**Overview of crystals that contain phosphorus with calculated elastic constant C13, Poisson's ratio and longitudinal speed of sound**

We calculate the elastic constant C13, Poisson's ratio and longitudinal speed of sound of 11 crystals that contain phosphorus with PET-OMat-S, using UPET, and collect the values in the table below. Some of the crystals here exist only on paper, and calculations like these do not tell which of them can be made.

| crystal | structure | C13 (GPa) | Poisson's ratio | longitudinal speed of sound (km/s) |
|---|---|---|---|---|
| Al4As3P | P3m1 | 31.3 | 0.25 | 6.12 |
| Al4GaP5 | R3m | 39.6 | 0.25 | 7.39 |
| Al2BAsP2 | I-4m2 | 65.6 | 0.26 | 7.31 |
| GaIn2P3 | P3m1 | 32.4 | 0.27 | 4.95 |
| Al4SbAsP2 | R3m | 36.6 | 0.27 | 5.95 |
| In5As4P | R3m | 26.3 | 0.27 | 4.06 |
| InBP2 | P-4m2 | 65.8 | 0.28 | 6.01 |
| In4Sb2AsP | R3m | 23.4 | 0.29 | 3.63 |
| Al3P2N | P3m1 | 59.6 | 0.30 | 7.84 |
| CdSnP2 | P3m1 | 26.3 | 0.31 | 4.18 |
| In4SbP2N | P-4m2 | 48.2 | 0.32 | 4.15 |

A higher longitudinal speed of sound tends to go with a higher elastic constant C13 in this table. The tendency does not hold between Al4As3P and In4SbP2N: the longitudinal speed of sound is 6.12 km/s for Al4As3P and 4.15 km/s for In4SbP2N, but the elastic constant C13 is 31.3 GPa for Al4As3P and 48.2 GPa for In4SbP2N, so Al4As3P has the lower elastic constant C13. Another exception involves Al4GaP5 and InBP2. The longitudinal speed of sound of Al4GaP5 is higher than that of InBP2, at 7.39 km/s versus 6.01 km/s, but its elastic constant C13 of 39.6 GPa is lower than the 65.8 GPa of InBP2. InBP2 has the highest elastic constant C13 in the table, at 65.8 GPa, and In4Sb2AsP the lowest, at 23.4 GPa.